Band gap and effective electron mass of crystals that contain niobium

For 8 crystals that contain niobium, the band gap and effective electron mass were calculated at the LAK level using VASP. The results are collected in the following table. All structures had been relaxed with PBEsol before these calculations were made.

| crystal | structure | band gap (eV) | electron mass (mₑ) |
|---|---|---|---|
| NbBiO4 | Cmmm | 1.78 | 0.6 |
| NbPb2BiO6 | Pmm2 | 1.81 | 0.6 |
| Li2TaNbO6 | R-3 | 3.48 | 0.7 |
| NbGaC2 | P6_3mc | 0.44 | 0.3 |
| LiNbS3 | C2/m | 0.83 | 0.6 |
| Li2TaNbO6 | C2 | 4.34 | 1.7 |
| Nb2AgBiO6 | Pmm2 | 0.30 | 0.4 |
| NbVO5 | Cm | 2.16 | 1.5 |

As a rule, though not without exception, a crystal with a larger band gap also has a larger effective electron mass. An exception: Li2TaNbO6 (R-3) has a larger band gap than NbVO5 (3.48 eV and 2.16 eV), but the effective electron mass of Li2TaNbO6 (R-3), 0.7 mₑ, is smaller than that of NbVO5, 1.5 mₑ. The largest effective electron mass in the table belongs to Li2TaNbO6 (C2), with 1.7 mₑ. The smallest belongs to NbGaC2, with 0.3 mₑ.